This table collects calculated elastic constant C13 and volume per atom for 9 crystals that contain oxygen. All values come from WC calculations carried out in SIESTA.

| crystal | structure | C13 (GPa) | volume per atom (Å³) |
|---|---|---|---|
| RuO2 | rutile | 222 | 10.382 |
| NiO | P4_2/mmc | 183 | 9.573 |
| ZnO | P4_2/mnm | 124 | 12.348 |
| SnO | rock salt | 98 | 16.179 |
| Mg3SeO2 | P-3m1 | 66 | 13.030 |
| Y2AuO4 | I4/mmm | 43 | 13.412 |
| SrO | NiAs type | 34 | 16.491 |
| GeO2 | P3_121 | 27 | 13.324 |
| CaCdO2 | P4/mmm | 3 | 14.329 |

In this table the highest elastic constant C13 belongs to RuO2 (222 GPa) and the lowest to CaCdO2 (3 GPa). A larger volume per atom generally goes with a lower elastic constant C13 in this table, with some exceptions. One exception is SnO: its volume per atom of 16.179 Å³ is larger than the 13.324 Å³ of GeO2, but its elastic constant C13, 98 GPa, is higher than that of GeO2, 27 GPa.